# Lattice parameter a and density of crystals of space group P31m that contain nitrogen from calculation

We calculated the lattice parameter a and density of 9 crystals of space group P31m that contain nitrogen with PET-OMat-S in UPET 0.3.1. The results are collected in the table.

| crystal | a (Å) | density (g/cm³) |
|---|---|---|
| Ga3B2SbAs3N3 | 6.089 | 5.596 |
| AlIn3B2N6 | 5.477 | 5.762 |
| Sc3Al3Ga5BN12 | 5.569 | 4.430 |
| AlGa5N6 | 5.547 | 5.502 |
| AlIn2B3N6 | 5.223 | 5.215 |
| Sc3AlIn2N6 | 6.050 | 4.621 |
| AlGa3In2N6 | 5.758 | 5.904 |
| ScAl3In2N6 | 5.740 | 4.671 |
| Ga5InN6 | 5.679 | 6.111 |

The largest lattice parameter a belongs to Ga3B2SbAs3N3 (6.089 Å). The smallest belongs to AlIn2B3N6 (5.223 Å). The density does not follow the lattice parameter a in any clear way here. For AlGa3In2N6 and ScAl3In2N6, the lattice parameter a is 5.758 Å and 5.740 Å, nearly the same, whereas the density is 5.904 g/cm³ and 4.671 g/cm³. Not all of these crystals are necessarily accessible in practice. The calculations do not address this, and some structures are purely hypothetical.